# Calculated surface energy and mean nearest-neighbour distance of films with (11-20) faces

The table holds calculated surface energy and mean nearest-neighbour distance of 10 films with (11-20) faces. Method: PET-OMAD-S. Program: UPET.

<table>
<tr><th>crystal</th><th>crystal structure</th><th>film</th><th>surface energy (J/m²)</th><th>mean nearest-neighbour distance (Å)</th></tr>
<tr><td>MgCu3(11-20)</td><td>R-3m</td><td>8.1 Å</td><td>1.11</td><td>2.4683</td></tr>
<tr><td>TlBiTeSe(11-20)</td><td>R3m</td><td>6.5 Å</td><td>0.51</td><td>2.8536</td></tr>
<tr><td>NbSiC2(11-20)</td><td>R3m</td><td>8.0 Å</td><td>1.97</td><td>1.9064</td></tr>
<tr><td>Hf2SN2(11-20)</td><td>P6_3/mmc</td><td>3.6 Å</td><td>1.54</td><td>2.1053</td></tr>
<tr><td>YGa2(11-20)</td><td>P6/mmm</td><td>4.2 Å</td><td>1.25</td><td>2.7004</td></tr>
<tr><td>CoPdO2(11-20)</td><td>R-3m</td><td>4.2 Å</td><td>1.73</td><td>1.8552</td></tr>
<tr><td>MgSnAs2(11-20)</td><td>R3m</td><td>6.5 Å</td><td>0.55</td><td>2.5561</td></tr>
<tr><td>Ti2CN(11-20)</td><td>R-3m</td><td>9.1 Å</td><td>3.52</td><td>2.0378</td></tr>
<tr><td>AlAs(11-20)</td><td>wurtzite</td><td>14.0 Å</td><td>0.72</td><td>2.4378</td></tr>
<tr><td>AlCu(11-20)</td><td>WC type</td><td>13.8 Å</td><td>1.22</td><td>2.4943</td></tr>
</table>

Ti2CN(11-20) has the highest surface energy in the table, 3.52 J/m². The lowest surface energy belongs to TlBiTeSe(11-20), with 0.51 J/m². Where the surface energy is higher, the mean nearest-neighbour distance is mostly smaller. YGa2(11-20) and AlAs(11-20) break the trend. The surface energy is higher for YGa2(11-20) (1.25 J/m²) than for AlAs(11-20) (0.72 J/m²). The mean nearest-neighbour distance is larger for YGa2(11-20) (2.7004 Å) than for AlAs(11-20) (2.4378 Å). A further exception follows. Ti2CN(11-20) has a higher surface energy than CoPdO2(11-20) (3.52 J/m² against 1.73 J/m²). Its mean nearest-neighbour distance is larger (2.0378 Å against 1.8552 Å).